Here, 12 point defects in crystals that contain oxygen are listed with their outward shift of the neighbours and maximum shift of a host atom. Each value was computed with rigid-ion Morse in LAMMPS.

| crystal | crystal structure | defect | mean outward shift of neighbours (Å) | max. shift of a host atom (Å) |
|---|---|---|---|---|
| SiGeSn2O8 | I-4 | Si-on-Sn antisite (4-fold site), cell of 24 atoms | -0.28 | 0.3 |
| SnSiO4 | Cmmm | Sn-on-Si antisite, +1.5% biaxial strain in the (010) plane, cell of 24 atoms | 0.13 | 0.1 |
| MgZn5O6 | P3m1 | Mg-on-Zn antisite (site 1 of 5), cell of 36 atoms | 0.02 | 0.0 |
| MgZnSn2O6 | R3 | Mg-on-Zn antisite, cell of 40 atoms | 0.02 | 0.0 |
| SiGe2SnO8 | Cmm2 | Sn-on-Ge antisite (site 1 of 2), cell of 24 atoms | 0.10 | 0.1 |
| SiGeO4 | P-42_1m | Si-on-Ge antisite, cell of 24 atoms | -0.04 | 0.0 |
| MgZnO2 | R3m | Mg-on-Zn antisite, cell of 28 atoms | 0.02 | 0.0 |
| MgZn3O4 | Pm | Zn-on-Mg antisite, cell of 32 atoms | -0.02 | 0.0 |
| Mg2SiGeO6 | R3 | Si-on-Ge antisite, cell of 40 atoms | -0.04 | 0.1 |
| MgCoGeO4 | Imma | Mg-on-Co antisite, cell of 28 atoms | 0.00 | 0.0 |
| Mg3Zn2O5 | R-3m | Zn-on-Mg antisite (site 1 of 2), cell of 40 atoms | -0.01 | 0.0 |
| Mg3ZnO4 | Pm-3m | Mg-on-Zn antisite, cell of 32 atoms | 0.02 | 0.0 |

In this table, the outward shift of the neighbours and the maximum shift of a host atom are not clearly related. The Sn-on-Si antisite in SnSiO4 has an outward shift of the neighbours of 0.13 Å. This is the largest outward shift of the neighbours in the table. The Si-on-Sn antisite in SiGeSn2O8 has the smallest outward shift of the neighbours, at -0.28 Å.